This memo covers 13 films that contain platinum. For each, density of states near the Fermi level and work function were calculated with PW91, using SIESTA 5.4.2. All geometries come from a prior relaxation with PBEsol.

```
crystal        crystal structure    film  DOS within 0.2 eV of the Fermi level (states/eV per atom)  work function (eV)
PdPt4(100)                  C2/m   4.0 Å                                                        1.9               5.558
CoNiPt2(110)                Pmmm   6.4 Å                                                        1.3               5.245
Fe3Pt(111)            Cu3Au type   8.5 Å                                                        1.2               4.659
MnPt3(111)            Cu3Au type   4.5 Å                                                        1.0               5.223
PtTeSe(11-20)               P3m1   7.8 Å                                                        0.7               5.027
CoPtSiGe(100)             Pmn2_1   7.0 Å                                                        0.7               4.610
CoPtO2(11-20)               R-3m   8.4 Å                                                        0.5               4.536
YZrPt2(010)                 Amm2   7.0 Å                                                        0.5               3.017
PtIrSiGe(100)             Pmn2_1   3.6 Å                                                        0.5               4.729
PtTe(10-11)                 R-3m   6.8 Å                                                        0.5               4.243
NiPtSiGe(100)             Pmn2_1   5.3 Å                                                        0.4               4.474
NiPtGe2(010)              Pmc2_1  17.9 Å                                                        0.4               4.544
PdPtSiGe(010)             Pmc2_1  18.3 Å                                                        0.3               4.151
```

Crystals with a higher density of states near the Fermi level mostly have a larger work function as well. YZrPt2(010) and NiPtSiGe(100) do not fit. With 0.5 states/eV per atom against 0.4 states/eV per atom, YZrPt2(010) has the higher density of states near the Fermi level. Its work function, 3.017 eV, is nonetheless smaller than that of NiPtSiGe(100), 4.474 eV. The same kind of exception occurs for PtTe(10-11) and NiPtGe2(010). PtTe(10-11) has the higher density of states near the Fermi level, 0.5 states/eV per atom compared with 0.4 states/eV per atom. Its work function, however, is smaller, 4.243 eV compared with 4.544 eV. PdPt4(100) has the largest work function in the table, at 5.558 eV. YZrPt2(010) has the smallest, at 3.017 eV.